This table holds calculated minimum direct gap and mean nearest-neighbour distance for 11 films that contain oxygen. The method was PBE, and the program was VASP.

```
crystal           crystal structure                     film  minimum direct gap (eV)  mean nearest-neighbour distance (Å)
AlGa3O6(100)                      –  12 Å, Al at the surface                     2.33                               1.8763
SnO2(100)                      I4/m                    5.4 Å                     0.47                               2.0534
PbSbAsO6(11-20)                P312                   10.4 Å                     2.45                               1.9283
LiAlO2(11-20)                  R-3m                    9.8 Å                     3.50                               1.9004
MgNb2O6(100)                P-42_1m                    4.8 Å                     3.99                               1.8582
LaLu2AlO6(11-20)                  –   8 Å, Al at the surface                     3.73                               1.9581
SiO2(100)                  I4_1/amd                    5.3 Å                     4.09                               1.6941
Bi2SO2(101)                  I4/mmm                    3.7 Å                     2.23                               2.2801
CeO2(111)                  fluorite                    6.3 Å                     1.83                               2.3213
ZnP2O6(001)                    C2/c                    9.5 Å                     2.42                               1.5770
ZnSnO3(100)                    C2/m                   10.4 Å                     1.64                               2.0093
```

In most cases, where the minimum direct gap is larger, the mean nearest-neighbour distance is smaller. Not all pairs follow the trend. LaLu2AlO6(11-20) has a larger minimum direct gap than AlGa3O6(100) (3.73 eV vs. 2.33 eV). Its mean nearest-neighbour distance is larger, though: 1.9581 Å vs. 1.8763 Å.